For 9 crystals of space group P4/nmm that contain carbon, the volume per atom, lattice parameter c and minimum optical phonon frequency were calculated with PBEsol in the unnamed code. The values are given below. Values of mean atomic mass follow directly from the chemical formula.

| crystal | mean atomic mass (u) | volume per atom (Å³) | c (Å) | min. optical phonon at Γ (cm⁻¹) |
|---|---|---|---|---|
| LaRuC | 84.0 | 18.808 | 8.20 | 57 |
| CaGaC | 40.6 | 17.034 | 7.90 | 38 |
| YMnC | 52.0 | 14.469 | 8.02 | 100 |
| NbAlC | 44.0 | 13.078 | 8.01 | 124 |
| NbSiC | 44.3 | 11.732 | 6.74 | 114 |
| HfTaC2 | 95.9 | 11.526 | 9.03 | 112 |
| HfTiC2 | 62.6 | 11.144 | 8.89 | 127 |
| TaNbC2 | 74.5 | 10.977 | 8.90 | 126 |
| ZrCoBC | 43.2 | 10.349 | 7.36 | 121 |

The lattice parameter c of HfTaC2, 9.03 Å, is the largest lattice parameter c in the table. At the other end stands NbSiC with 6.74 Å. A tendency is seen for the lattice parameter c to be larger in crystals whose mean atomic mass is higher. Against the tendency, the lattice parameter c of NbSiC is smaller than that of CaGaC (6.74 Å against 7.90 Å), although NbSiC has the higher mean atomic mass (44.3 u against 40.6 u).